## Computed effective electron mass and formation energy of crystals that contain zinc

The table lists effective electron mass and formation energy for 16 crystals that contain zinc. We compute every value with r2SCAN, running VASP.

| crystal | structure | electron mass (mₑ) | formation energy (eV/atom) |
|---|---|---|---|
| ZnCu2SiSe3S | P1 | 0.16 | -0.54 |
| ZnCd4Te5 | R3m | 0.10 | -0.55 |
| MgZn2PbTe4 | P-4m2 | 0.26 | -0.57 |
| Zn3HgSe4 | Cm | 0.09 | -0.67 |
| ZnCd5Se3S3 | P3m1 | 0.13 | -0.77 |
| Zn3Cd2Se4S | R3m | 0.12 | -0.80 |
| Sc2ZnSnN4 | Pm | 0.20 | -0.99 |
| Na6ZnSe3S | P6_3mc | 0.25 | -1.23 |
| Mg3ZnSeS3 | Pmm2 | 0.25 | -1.42 |
| ZnCd2Br4F2 | Pmmm | 0.30 | -1.43 |
| Zn3CdO4 | Amm2 | 0.16 | -1.48 |
| MgZnSn4O10 | Amm2 | 0.27 | -1.94 |
| CaZn3O4 | I-42m | 0.28 | -1.98 |
| MgZnGa2In2O8 | Pm | 0.25 | -2.10 |
| SrZnO2 | Pnma | 0.34 | -2.35 |
| MgZnSi2GeO8 | Cm | 0.40 | -2.47 |

Effective electron mass and formation energy tend to pull in opposite directions here: a larger effective electron mass usually comes with a lower formation energy. One exception shows up with MgZn2PbTe4 and Zn3CdO4: MgZn2PbTe4 has the larger effective electron mass (0.26 mₑ against 0.16 mₑ), and still its formation energy is higher, -0.57 eV/atom against -1.48 eV/atom. We get a mean formation energy of -2.05 eV/atom for the 6 crystals that contain oxygen and -0.90 eV/atom for all the others.

A calculation like this does not settle whether all these crystals can be made. Some of them exist only on paper.